## Crystals that contain oxygen with their computed volume per atom, band gap and density

We calculated the volume per atom, band gap and density for 6 crystals that contain oxygen using PBEsol in VASP, and the results are gathered in the table. The mean atomic mass column is derived from the formula and is not a computed property.

| crystal | structure | volume per atom (Å³) | band gap (eV) | density (g/cm³) | mean atomic mass (u) |
|---|---|---|---|---|---|
| AuHO2 | Pa-3 | 9.3 | 0.00 | 10.3 | 57.49 |
| ErVO4 | I-4m2 | 13.0 | 0.00 | 6.0 | 47.03 |
| SrMnWO6 | P312 | 13.2 | 1.61 | 5.9 | 46.93 |
| GdYH2O4 | Pm | 11.1 | 3.42 | 5.9 | 39.02 |
| SrCaZrSnO6 | P4/mmm | 13.6 | 2.09 | 5.3 | 43.36 |
| ScAsO4 | I4_1/a | 10.3 | 3.36 | 4.9 | 30.65 |

The mean atomic mass mostly runs against the band gap. Crystals whose band gap is larger generally show a lower mean atomic mass. GdYH2O4 runs against this trend. Its band gap is larger than that of ScAsO4 (3.42 eV against 3.36 eV), yet its mean atomic mass is higher (39.02 u against 30.65 u).